Table of electron affinity, ionisation energy and band gap for films that contain yttrium

Calculated values of electron affinity, ionisation energy and band gap are given for 15 films that contain yttrium. All calculations were carried out in GPAW at the HSE06@PBE level. The crystal structures used here had been relaxed beforehand with r2SCAN.

```
crystal,crystal structure,film,electron affinity (eV),ionisation energy (eV),band gap (eV)
YGaIn2N4(010),Cm,5.4 Å,3.7,5.2,1.50
YAsO4(110),I4_1/amd,10.0 Å,3.4,8.9,5.54
YTeCl(11-20),P6_3mc,4.2 Å,3.2,6.1,2.93
YAuSn(110),half-Heusler,4.7 Å,3.2,3.8,0.63
YAl2N3(100),P2_1/m,11.1 Å,2.8,3.6,0.73
Ba2YNbO6(110),Fm-3m,9.0 Å,2.7,6.5,3.85
YTlS2(11-20),R-3m,4.0 Å,2.7,6.0,3.37
CsYHgSe3(110),Cmcm,4.1 Å,2.6,5.4,2.80
YN(001),rock salt,9.7 Å,2.5,3.9,1.41
NaYS2(11-20),R-3m,4.0 Å,2.1,6.3,4.14
KYS2(11-20),R-3m,6.1 Å,1.9,5.0,3.04
RbYS2(11-20),R-3m,4.1 Å,1.9,5.9,4.02
LuYO3(11-20),P3m1,5.5 Å,1.5,5.2,3.73
LaYO3(10-10),R32,3.5 Å,1.5,6.1,4.58
YOF(100),P4/nmm,9.5 Å,1.0,6.1,5.10
```

In general, a larger band gap goes with a higher ionisation energy in this table, although the relation does not hold for every pair. Against this tendency, the ionisation energy of RbYS2(11-20) (5.9 eV) is lower than that of YTeCl(11-20) (6.1 eV), even though the band gap of RbYS2(11-20) (4.02 eV) is larger than that of YTeCl(11-20) (2.93 eV). The average band gap differs between the 3 crystals that contain nitrogen (1.21 eV) and the rest of the table (3.64 eV).